Calculations with BEEF-vdW in VASP gave the density, mean nearest-neighbour distance and minimum direct gap of 18 crystals of three elements. The table below shows the results. The mean atomic mass comes from the formula alone, not from the calculations.

| crystal | mean atomic mass (u) | density (g/cm³) | mean nearest-neighbour distance (Å) | minimum direct gap (eV) |
|---|---|---|---|---|
| Na2CO3 (P6_3/mmc) | 17.66 | 2.30 | 1.7028 | 3.4 |
| Ca2SiO4 (I4/mmm) | 24.61 | 3.72 | 1.9637 | 5.3 |
| ZnGa2O4 (spinel) | 38.40 | 5.86 | 2.0144 | 2.5 |
| CaZrN2 (R-3m) | 39.83 | 4.90 | 2.3285 | 1.2 |
| ScCuS2 (I-42d) | 43.16 | 3.31 | 2.3916 | 1.5 |
| BaSrO4 (Cmmm) | 48.16 | 4.94 | 1.9168 | 3.0 |
| SrZrN2 (R-3m) | 51.71 | 5.79 | 2.3822 | 0.9 |
| KTaO3 (R-3) | 53.61 | 5.58 | 2.0907 | 4.6 |
| KTaO3 (Cmmm) | 53.61 | 6.40 | 2.1572 | 2.9 |
| AgGaS2 (I-42d) | 60.43 | 4.43 | 2.3909 | 1.1 |
| GaInP2 (P3m1) | 61.62 | 4.29 | 2.4442 | 0.5 |
| Al3InAs4 (Amm2) | 61.93 | 4.09 | 2.5080 | 1.0 |
| MgCd5S6 (Cm) | 64.89 | 4.15 | 2.5346 | 1.4 |
| ZnCd5S6 (P3m1) | 68.32 | 4.44 | 2.5286 | 1.1 |
| Y2Si2Se7 (C2/m) | 71.53 | 4.08 | 2.3914 | 1.0 |
| LuBiO4 (I4_1/a) | 74.66 | 9.26 | 2.1104 | 0.7 |
| CuBiS2 (I-42d) | 84.16 | 5.50 | 2.4636 | 0.6 |
| ZnCd5Te6 (P3m1) | 116.09 | 5.34 | 2.8423 | 0.5 |

Most crystals with a larger minimum direct gap show a lower mean atomic mass. MgCd5S6 goes against this tendency when set beside SrZrN2. Its minimum direct gap is larger (1.4 eV against 0.9 eV). Its mean atomic mass is higher (64.89 u against 51.71 u). The 7 crystals that contain oxygen have a mean minimum direct gap of 3.2 eV. The others have a mean of 1.0 eV.